Results for mean nearest-neighbour distance and surface energy of films that contain germanium

For 12 films that contain germanium, the mean nearest-neighbour distance and surface energy were calculated with PET-OMat-S using UPET 0.3.1, and the values are given below.

```
crystal            crystal structure    film  mean nearest-neighbour distance (Å)  surface energy (J/m²)
SiGeSn3C3(11-20)                 R3m   3.6 Å                                1.928                    0.5
Si3GeSn2C4(11-20)               P3m1   6.9 Å                                1.982                    1.1
CoNiSiGe(110)                 Pmc2_1   8.4 Å                                2.274                    1.4
CoGe(100)                       C2/m  17.0 Å                                2.382                    1.7
TiVNiGe(100)                  Pmn2_1   4.2 Å                                2.402                    1.7
LaNi2Ge2(100)                 I4/mmm   4.2 Å                                2.425                    1.1
RhGe(100)                       Pnma   8.5 Å                                2.471                    1.8
YRh2Ge2(100)                  I4/mmm   8.2 Å                                2.563                    1.5
Li2CdSiGe2(11-20)                R3m   6.5 Å                                2.569                    0.4
TaSiGe(010)                     Fdd2   8.7 Å                                2.594                    1.7
Ta3SiGe5(001)                     C2  13.4 Å                                2.633                    1.4
SrPtGe3(100)                    I4mm   9.0 Å                                2.653                    0.7
```

No consistent trend of the mean nearest-neighbour distance with the surface energy could be identified in the table. The largest mean nearest-neighbour distance in the table is found for SrPtGe3(100) (2.653 Å), the smallest for SiGeSn3C3(11-20) (1.928 Å).